This table holds 6 crystals of space group P-42m that contain oxygen. Its columns give the lattice parameter a, density, minimum direct gap and formation energy. All values came from r2SCAN calculations in VASP.

```
crystal     a (Å)  density (g/cm³)  minimum direct gap (eV)  formation energy (eV/atom)
HfSn3O8    5.0378             8.10                      2.5                      -2.263
ZrHf2GeO8  5.0291             8.44                      4.5                      -3.377
ZrHf2SiO8  4.9903             8.04                      4.4                      -3.634
ZrHf2TiO8  5.0389             8.06                      3.9                      -3.724
Zr3HfO8    5.0813             7.16                      4.8                      -3.802
ZrHf3O8    5.0509             9.48                      5.1                      -3.852
```

Of all the crystals, Zr3HfO8 reached the largest lattice parameter a: 5.0813 Å. ZrHf2SiO8 had the smallest lattice parameter a: 4.9903 Å. Formation energy and lattice parameter a tended to move in opposite directions. A higher formation energy usually came with a smaller lattice parameter a. HfSn3O8 went against this. Its formation energy was higher than that of ZrHf2SiO8 (-2.263 eV/atom against -3.634 eV/atom). Yet its lattice parameter a was larger: 5.0378 Å against 4.9903 Å.